## Crystals that contain silicon: formation energy and density

The following 12 crystals that contain silicon are listed with their formation energy and density, as calculated with PBEsol in the program VASP.

```
crystal	structure	formation energy (eV/atom)	density (g/cm³)
HfTi6TaSi8	Pmm2	-0.561	6.17
Si4Ge5Sn	I-4	0.028	4.39
Ru2Si3Ge	Pn-3m	-0.207	6.47
CdSiO3	R-3c	-2.003	6.77
Al6Si	C2/m	0.036	2.85
Zr3Si3P8	P-6	-0.236	3.84
Ba3Al2Si2	Immm	-0.396	4.10
NiPt3Si8	Pm-3m	-0.475	7.90
Hf3Si3N8	P31c	-1.323	6.55
Zr2HfSiO8	I-4	-3.402	6.78
Ni7Si2Ge2	P3m1	-0.412	7.95
Pd5Pt3Si4	P3m1	-0.650	11.43
```

The formation energy and the density broadly move in opposite directions: where the formation energy is higher, the density is mostly lower. Ni7Si2Ge2 and Hf3Si3N8 go against this tendency. The formation energy of Ni7Si2Ge2 is higher (-0.412 eV/atom against -1.323 eV/atom), while its density is higher: 7.95 g/cm³ against 6.55 g/cm³.

The 3 crystals that contain hafnium have a mean formation energy of -1.762 eV/atom, compared with -0.479 eV/atom for the others. Of the crystals in the table, Al6Si has the highest formation energy at 0.036 eV/atom, and Zr2HfSiO8 has the lowest, at -3.402 eV/atom.